For 18 crystals that contain barium, the density, formation energy and volume per atom given below were calculated with SevenNet-l3i5+D3(BJ) using SevenNet 0.13.0. The formula alone fixes the mean atomic mass, so this column is not a calculated result.

```
crystal                mean atomic mass (u)  density (g/cm³)  formation energy (eV/atom)  volume per atom (Å³)
BaCaTi2O6 (R3m)                        36.9            4.940                       -3.16                12.408
BaCaZrTiO6 (F-43m)                     41.2            5.117                       -3.19                13.386
BaCaZr2O6 (P4/mmm)                     45.6            5.161                       -3.23                14.666
BaSrTiSnO6 (P4mm)                      48.8            6.125                       -2.76                13.217
Ba2TiSnO6 (Pmm2)                       53.7            6.492                       -2.75                13.741
Ba2TiSnO6 (P4/mmm)                     53.7            6.546                       -2.75                13.628
Ba2TiSnO6 (Amm2)                       53.7            6.455                       -2.76                13.819
Ba2TiSnO6 (Fm-3m)                      53.7            6.546                       -2.76                13.628
Ba2TaAlO6 (P4/mmm)                     57.9            7.369                       -3.04                13.039
Ba2ZrSnO6 (P4/mmm)                     58.1            6.520                       -2.83                14.786
Ba2HfTiO6 (Amm2)                       59.7            7.091                       -3.33                13.979
BaTiSnPbO6 (P4_2/mmc)                  60.7            7.546                       -2.33                13.360
Ba2TiPbO6 (Fm-3m)                      62.6            7.186                       -2.49                14.459
BaMgAsF (P4/nmm)                       63.9            4.627                       -2.10                22.927
BaLiTeF (P4/nmm)                       72.7            5.001                       -2.38                24.143
BaCdAsF (P4/nmm)                       85.9            6.140                       -1.91                23.236
BaMgTeSe (R3m)                         92.1            5.143                       -1.45                29.723
BaPbO2 (Pmc2_1)                        94.1            7.744                       -1.92                20.186
```

A higher formation energy tends to go with a higher mean atomic mass in this table. The tendency does not hold for BaSrTiSnO6 and Ba2HfTiO6. Although BaSrTiSnO6 has the higher formation energy, -2.76 eV/atom compared with -3.33 eV/atom, its mean atomic mass of 48.8 u is lower than the 59.7 u of Ba2HfTiO6.

Of the crystals listed, 14 contain oxygen. Their mean formation energy is -2.81 eV/atom, compared with -1.96 eV/atom for the others. The formation energy ranges from -3.33 eV/atom for Ba2HfTiO6 to -1.45 eV/atom for BaMgTeSe.